### Crystals that contain zinc: minimum direct gaps

The table below lists the minimum direct gaps of 10 crystals that contain zinc, calculated with PBE in ABINIT 10.8.3. The crystal structures had been relaxed with LDA before these calculations. The column for mean atomic mass needs no calculation, since it follows from the chemical formula.

```
crystal,structure,mean atomic mass (u),minimum direct gap (eV)
Zn6TeSe3S2,P3m1,68.4,0.5
Zn2TeSe,P3m1,84.3,0.7
MgZn2O3,P3m1,33.8,1.4
InGaZnO4,R3m,44.8,1.4
MgZnO2,R3m,30.4,1.6
MgZnO2,P3m1,30.4,1.9
ScZnInO4,R3m,41.3,2.0
ZnAlInO4,R3m,38.7,2.1
MgZnO2,P4/mmm,30.4,3.2
MgZnO2,R-3m,30.4,3.3
```

Among these crystals, MgZnO2 (R-3m) has the largest minimum direct gap, at 3.3 eV, and Zn6TeSe3S2 the smallest, at 0.5 eV. As a rule, though with some exceptions, the crystals with the larger minimum direct gaps have the lower mean atomic masses.

For ZnAlInO4 (minimum direct gap 2.1 eV, mean atomic mass 38.7 u) and MgZnO2 (R3m) (minimum direct gap 1.6 eV, mean atomic mass 30.4 u), the tendency fails: the larger minimum direct gap belongs to ZnAlInO4, yet its mean atomic mass is higher. Among the 5 crystals that contain magnesium, the minimum direct gap averages 2.3 eV, while the others average 1.3 eV.